**Point defects in crystals that contain arsenic and their computed gap between filled and empty levels and maximum atomic spin moment**

These are my PBE0 results from VASP for 10 point defects in crystals that contain arsenic, listing the gap between filled and empty levels and maximum atomic spin moment of each. I took the crystal structures from an earlier relaxation with PBEsol and did not relax them again.

| crystal | crystal structure | defect | gap between filled and empty levels (eV) | max. spin moment of an atom (μB) |
|---|---|---|---|---|
| Al5As4P | I-4m2 | Pb-doped, cell of 50 atoms | 1.19 | 0.111 |
| AlAs | wurtzite | Cu interstitial, cell of 37 atoms | 1.05 | 0.160 |
| GaInAsP | Pmm2 | Ga-on-As antisite (next to 4 Ga), cell of 24 atoms | 0.00 | 0.000 |
| Al3GaSbAs2P | Pm | Al vacancy (next to 3 As and 1 Sb), cell of 31 atoms | 0.00 | 0.111 |
| B3SbAsP | P3m1 | As vacancy, cell of 23 atoms | 2.14 | 0.330 |
| In2AsP | R3m | As interstitial, cell of 29 atoms | 1.44 | 0.286 |
| K4ZnAs2 | R-3m | Au-doped, cell of 28 atoms | 1.31 | 0.169 |
| AlGa2As3 | P3m1 | As interstitial, cell of 25 atoms | 1.28 | 0.319 |
| Al5As3P2 | Imm2 | As vacancy (site 2 of 2), cell of 29 atoms | 1.15 | 0.050 |
| Al5As2P3 | R3m | P vacancy (site 3 of 3), cell of 29 atoms | 0.00 | 0.072 |

The maximum atomic spin moment and the gap between filled and empty levels follow each other fairly well: a larger maximum atomic spin moment mostly means a larger gap between filled and empty levels, with some exceptions. I'd point to the Al vacancy in Al3GaSbAs2P and the As vacancy in Al5As3P2 as one exception. The maximum atomic spin moment is 0.111 μB for the Al vacancy in Al3GaSbAs2P and 0.050 μB for the As vacancy in Al5As3P2, while the gap between filled and empty levels is 0.00 eV for the Al vacancy in Al3GaSbAs2P and 1.15 eV for the As vacancy in Al5As3P2, so the gap between filled and empty levels of the Al vacancy in Al3GaSbAs2P is smaller despite its larger maximum atomic spin moment. The mean gap between filled and empty levels is 0.43 eV among the 3 crystals that contain gallium, against 1.18 eV among those that don't.